## Crystals of 5 elements: band gap and formation energy

Here are the band gap and formation energy of 11 crystals of 5 elements, as obtained from PBEsol calculations with VASP 6.6.1. The mean atomic mass follows from the formula alone and was not computed.

| crystal | structure | band gap (eV) | mean atomic mass (u) | formation energy (eV/atom) |
|---|---|---|---|---|
| Zr2HfTaNb4W4 | Pmm2 | 0.00 | 137.41 | −0.01 |
| CrWMoTeSe12 | P4 | 0.00 | 87.94 | −0.02 |
| ScIn4BAs5N | P3m1 | 0.00 | 75.31 | −0.05 |
| AlTlPt4P3I3 | P3m1 | 0.00 | 123.78 | −0.29 |
| Al6Ag2As3PTe4 | Fmm2 | 0.69 | 71.49 | −0.35 |
| Al2Ga3InAs2N4 | P1 | 1.23 | 48.65 | −0.50 |
| Al8CoNiPt2Ru4 | I4/mmm | 0.00 | 70.50 | −0.78 |
| YAl2Ga4InN8 | Pm | 1.45 | 40.54 | −0.79 |
| Ca6As2I2Br3Cl | P-4m2 | 1.36 | 65.66 | −1.80 |
| Sr3ZrRuSnO9 | P3m1 | 0.00 | 47.86 | −2.52 |
| SrCaZrVO6 | F-43m | 0.00 | 36.59 | −3.06 |

Zr2HfTaNb4W4 has the highest formation energy in the table at −0.01 eV/atom, and SrCaZrVO6 the lowest formation energy at −3.06 eV/atom. There is a tendency for the mean atomic mass to be higher where the formation energy is higher. CrWMoTeSe12 has a higher formation energy than AlTlPt4P3I3 (−0.02 eV/atom vs. −0.29 eV/atom), yet the mean atomic mass of CrWMoTeSe12 is lower: 87.94 u vs. 123.78 u. For the 3 crystals that contain zirconium, the mean formation energy comes to −1.86 eV/atom, compared with −0.57 eV/atom for all other entries. Band gaps calculated with PBEsol are usually smaller than measured ones.